**Results for point defects in crystals that contain arsenic: change in volume per atom and distance to the site's neighbours**

This page collects calculated change in volume per atom and distance to the site's neighbours for 7 point defects in crystals that contain arsenic. The calculations used PBEsol+D3(BJ) as implemented in SIESTA.

```
crystal      crystal structure    defect  change in volume (%)  mean distance to neighbours (Å)
Ga2AsN                    P3m1    25% Ge                 -1.01                           2.4105
In3Sb2As                  Imm2  16.7% Zn                 -4.30                           2.5464
AlGa3InAs5                Imm2    20% Si                 -0.78                           2.4313
Al3Ga4SbAs6              I-4m2   8.33% C                 -4.44                           2.0170
AlGa2Sb2As              Cmc2_1    25% Te                  1.43                           2.7237
In2AsP                   P-4m2    25% Sn                  2.91                           2.7065
In6Sb5As                  P3m1  6.67% Sn                 -0.09                           2.7513
```

The change in volume per atom mostly follows the distance to the site's neighbours. A crystal whose distance to the site's neighbours is larger usually also has a larger change in volume per atom. The tendency does not hold for In6Sb5As with 6.67% Sn and In2AsP with 25% Sn. With a distance to the site's neighbours of 2.7513 Å against 2.7065 Å, In6Sb5As with 6.67% Sn still has a change in volume per atom of -0.09 %, which is smaller than the 2.91 % of In2AsP with 25% Sn. In2AsP with 25% Sn has the largest change in volume per atom, at 2.91 %. Al3Ga4SbAs6 with 8.33% C has the smallest, at -4.44 %.